Each of the 13 bromine-doped crystals that contain oxygen in this table has its maximum gap near the Fermi level and change in volume per atom from a PBEsol calculation run in VASP.

\begin{tabular}{lrrrr}
\hline
crystal & crystal structure & defect & max. gap near the Fermi level (eV) & change in volume (\%) \\
\hline
CuBiSeO & P4/nmm & Br-doped, cell of 32 atoms & 0.315 & 3.281 \\
ZnO & zinc blende & Br-doped, cell of 32 atoms & 0.552 & 5.098 \\
Cu4SeO & P-43m & Br-doped, cell of 24 atoms & 0.817 & 1.108 \\
MgZnO2 & P3m1 & Br-doped, cell of 36 atoms & 1.192 & 4.872 \\
YBi2ClO4 & P4/mmm & Br-doped, cell of 32 atoms & 1.247 & 1.011 \\
LaCuSO & P4/nmm & Br-doped, cell of 32 atoms & 1.309 & 4.287 \\
VZn2AsO7 & Cm & Br-doped, cell of 33 atoms & 1.907 & 4.417 \\
ZrTiPb2O6 & I4mm & Br-doped, cell of 30 atoms & 2.217 & 11.225 \\
HfSiO4 & I4\_1/amd & Br-doped, cell of 36 atoms & 2.541 & 3.860 \\
TiO2 & Pnma & Br-doped, cell of 24 atoms & 2.840 & -0.537 \\
SrLaAlO4 & I4mm & Br-doped, cell of 35 atoms & 2.931 & 4.177 \\
NaLaZr2O6 & Imm2 & Br-doped, cell of 30 atoms & 3.489 & 3.384 \\
NaClO3 & P2\_1/m & Br-doped, cell of 30 atoms & 4.389 & 1.517 \\
\hline
\end{tabular}

No clear link between maximum gap near the Fermi level and change in volume per atom emerges from these rows.